Calculated minimum direct gap and effective electron mass of crystals that contain tellurium

This table holds minimum direct gap and effective electron mass for 10 crystals that contain tellurium. The calculations used PBE as implemented in FLEUR. Geometries were taken from an earlier relaxation with PBEsol. Mean atomic masses come from the formulas, not from the calculations.

```
crystal       structure  minimum direct gap (eV)  electron mass (mₑ)  mean atomic mass (u)
CaTe          rock salt                      2.6               0.344                 83.84
Na2Te      antifluorite                      2.1               0.216                 57.86
NaBiTeSe            R3m                      1.4               0.151                109.64
ZnTe        zinc blende                      1.3               0.090                 96.49
CaZnTe2            R-3m                      1.1               0.246                 90.16
Cd4TeS3           P-43m                      0.8               0.097                 84.18
K2Ag2TeSe          P4mm                      0.6               0.136                 83.42
MgCdHgTe3          P3m1                      0.4               0.042                120.02
NaCdCuTe2         P-4m2                      0.4               0.058                 90.83
Zn2HgTe3         P6_3mc                      0.3               0.041                119.02
```

In most cases, the crystal with the larger effective electron mass also has the larger minimum direct gap. The trend fails for CaZnTe2 and NaBiTeSe. CaZnTe2 has the larger effective electron mass of the two, 0.246 mₑ against 0.151 mₑ. Still, its minimum direct gap is smaller, at 1.1 eV against 1.4 eV. CaTe has the largest minimum direct gap, at 2.6 eV. Zn2HgTe3 has the smallest minimum direct gap, at 0.3 eV. The mean minimum direct gap is 0.5 eV for the 3 crystals that contain cadmium and 1.3 eV for the rest.